# Computed density, mean nearest-neighbour distance and formation energy for crystals that contain vanadium

For 8 crystals that contain vanadium, the table gives the density, mean nearest-neighbour distance and formation energy as calculated with RPBE in the unnamed code. Mean atomic masses are taken from the formulas, not from the calculations. As RPBE usually overestimates volumes slightly, the calculated densities tend to be slightly too low.

| crystal | density (g/cm³) | mean atomic mass (u) | mean nearest-neighbour distance (Å) | formation energy (eV/atom) |
|---|---|---|---|---|
| VBC2 (P6_3mc) | 3.88 | 21.44 | 1.746 | 0.3567 |
| NbV2B3 (P-3m1) | 5.80 | 37.87 | 2.194 | -0.4617 |
| NbV2B2C (P-3m1) | 6.01 | 38.07 | 2.168 | -0.4621 |
| NbV2BC2 (P3m1) | 6.21 | 38.27 | 2.145 | -0.4629 |
| NbV2C3 (P-3m1) | 6.44 | 38.47 | 2.134 | -0.4901 |
| VMnZn (Ama2) | 7.06 | 57.09 | 2.334 | 0.1244 |
| HfV2 (cubic Laves) | 9.26 | 93.46 | 2.760 | 0.0365 |
| TaV2 (cubic Laves) | 10.15 | 94.28 | 2.685 | -0.1119 |

The crystals with a larger mean nearest-neighbour distance mostly also have a higher density. Compared with NbV2C3, NbV2B3 has the larger mean nearest-neighbour distance (2.194 Å against 2.134 Å), yet its density is lower, at 5.80 g/cm³ against 6.44 g/cm³. Of all entries, HfV2 has the largest mean nearest-neighbour distance and VBC2 the smallest mean nearest-neighbour distance, with 2.760 Å and 1.746 Å.